Results for films with (101) faces: density of states near the Fermi level, surface energy, work function and mean nearest-neighbour distance

The table below gives the density of states near the Fermi level, surface energy, work function and mean nearest-neighbour distance of 11 films with (101) faces. All values were calculated with r2SCAN in the unnamed plane-wave code.

```
crystal       crystal structure    film  DOS within 0.2 eV of the Fermi level (states/eV per atom)  surface energy (J/m²)  work function (eV)  mean nearest-neighbour distance (Å)
Th2Al(101)               I4/mcm   6.7 Å                                                       1.31                   1.29               3.143                               3.0484
Th2Cu(101)               I4/mcm   6.7 Å                                                       1.29                   1.29               3.177                               2.8788
Zr2Ni(101)               I4/mcm  10.0 Å                                                       1.06                   1.86               3.517                               2.6225
Nb8Au(101)               I4/mmm   9.5 Å                                                       1.06                   2.49               3.607                               2.7205
Zr2Rh(101)               I4/mcm  10.5 Å                                                       1.20                   1.83               3.713                               2.6782
W2B(101)                 I4/mcm   5.4 Å                                                       0.69                   3.53               4.235                               2.2923
TlNi2S2(101)             I4/mmm   3.6 Å                                                       0.61                   0.39               4.634                               2.3224
WGe2(101)                I4/mmm  15.3 Å                                                       0.38                   1.51               4.937                               2.6503
TiAu4(101)                 I4/m  13.5 Å                                                       0.50                   1.55               5.059                               2.7498
VO2(101)                 rutile   7.2 Å                                                       0.21                   1.05               5.129                               1.7538
CoIrSi4(101)             P4/mmm  12.8 Å                                                       0.29                   1.24               5.149                               2.2853
```

Crystals with a higher density of states near the Fermi level mostly have a smaller work function. Compare Zr2Rh(101) with Zr2Ni(101). The density of states near the Fermi level of Zr2Rh(101) is higher (1.20 states/eV per atom against 1.06 states/eV per atom), while its work function is larger (3.713 eV against 3.517 eV), contrary to the tendency.